### Calculated lattice parameter a and density of crystals of the Cu3Au type that contain aluminium

The lattice parameter a and density of 10 crystals of the Cu3Au type that contain aluminium were calculated with PET-OMat-S in UPET, and the results are collected in the following table. The mean atomic mass in the table is not a result of the calculations but follows directly from the formula.

```
crystal,mean atomic mass (u),a (Å),density (g/cm³)
MnAl3,33.97,3.868,3.90
Al3Cu,36.12,3.918,3.99
ZnAl3,36.58,4.022,3.73
AlNi3,50.77,3.555,7.51
CeAl3,55.27,4.344,4.48
ErAl3,62.05,4.236,5.42
HfAl3,64.86,4.088,6.30
AlMo3,78.71,3.956,8.45
AlPd3,86.56,3.903,9.67
AlPt3,153.06,3.918,16.90
```

The mean atomic mass and the density tend to rise together: where the mean atomic mass is higher, the density is usually higher too. A case that runs against it is ErAl3, whose mean atomic mass of 62.05 u exceeds the 50.77 u of AlNi3, while its density of 5.42 g/cm³ is lower than the value for AlNi3, 7.51 g/cm³. The heavier atoms of ErAl3 would by themselves raise its density, yet ErAl3 is still less dense than AlNi3. What makes the difference is that each of its atoms takes up more room, 19.00 Å³ against 11.23 Å³, and since density is mean atomic mass divided by volume per atom, this is enough to reverse the order. The density is highest for AlPt3, at 16.90 g/cm³, and lowest for ZnAl3, at 3.73 g/cm³. Consider AlNi3 7.51 g/cm³, AlPd3 9.67 g/cm³, AlPt3 16.90 g/cm³. Here one element moves down its group while the rest stays the same, and the density grows with every step.